The values of band gaps in this table are calculated, not measured. They come from TPSS runs in VASP 6.6.1 for 8 crystals that contain bismuth. r2SCAN was used for the preceding structure relaxation. The mean atomic mass is not a calculated result. It follows from the formula.

| crystal | structure | band gap (eV) | mean atomic mass (u) |
|---|---|---|---|
| In2Pd3Bi2 | C2/m | 0.00 | 138.12 |
| BaPd2BiAs | P4mm | 0.00 | 126.81 |
| Zr2AlRh4Bi | R-3m | 0.00 | 103.76 |
| TlW2BiO6 | Pmm2 | 0.00 | 87.70 |
| CuBiS2 | R-3m | 0.37 | 84.16 |
| BaNaHfBiO6 | F-43m | 1.75 | 64.38 |
| BiFeO3 | R3c | 1.13 | 62.56 |
| LuAl2BiO6 | P4/mmm | 2.92 | 53.39 |

Averaged over the 4 crystals that contain oxygen, the band gap is 1.45 eV. Averaged over all others, it is 0.09 eV. Sorting by mean atomic mass roughly sorts by band gap in the opposite direction. The match is not exact. Compare BaNaHfBiO6 with BiFeO3. The mean atomic mass of BaNaHfBiO6 is higher, at 64.38 u versus 62.56 u. Its band gap, at 1.75 eV versus 1.13 eV, is larger all the same. These results do not settle whether each crystal can be made. Some are purely theoretical.